# Table of formation energy and elastic constant C13 for crystals of space group P3m1

This table lists the formation energy and elastic constant C13 of 7 crystals of space group P3m1, as calculated with PBEsol in GPAW 26.7.0.

| crystal | formation energy (eV/atom) | C13 (GPa) |
|---|---|---|
| GaAlAs2 | −0.359 | 34.46 |
| BeCd2Te2Se | −0.308 | 34.64 |
| Zn2HgTeSe2 | −0.427 | 35.91 |
| Ge3Sn2C | 0.413 | 36.88 |
| Cd2HgS3 | −0.501 | 43.10 |
| Zn3HgSeS3 | −0.608 | 45.51 |
| YScAlN3 | −1.610 | 97.00 |

In most cases, the crystals whose formation energy is higher have a lower elastic constant C13. Compared with GaAlAs2, Ge3Sn2C has the higher formation energy (0.413 eV/atom against −0.359 eV/atom), yet its elastic constant C13, at 36.88 GPa against 34.46 GPa, is higher. Of all entries, YScAlN3 has the highest elastic constant C13, at 97.00 GPa, and GaAlAs2 the lowest, at 34.46 GPa.